**Crystals of space group I4/mcm that contain oxygen: band gaps**

For 8 crystals of space group I4/mcm that contain oxygen, the band gaps were calculated at the HSE06 level using VASP 6.6.1. The results are collected in the following table. Before the calculations, each structure was relaxed using PBE. The mean atomic mass is not a result of the calculations. It follows directly from the chemical formula.

```
crystal    mean atomic mass (u)  band gap (eV)
CaRuO3                       38           0.00
PbZrO3                       69           3.17
SrCu2B2O6                    30           3.27
SrTiO3                       37           3.32
MgTiO3                       24           3.59
CaTiO3                       27           3.76
LaScO3                       46           4.71
SrZrO3                       45           5.18
```

Within this set, the band gap does not follow the mean atomic mass in any clear way. In the series MgTiO3 3.59 eV, CaTiO3 3.76 eV, SrTiO3 3.32 eV, one element moves down a group of the periodic table, but the band gap does not change in one direction throughout.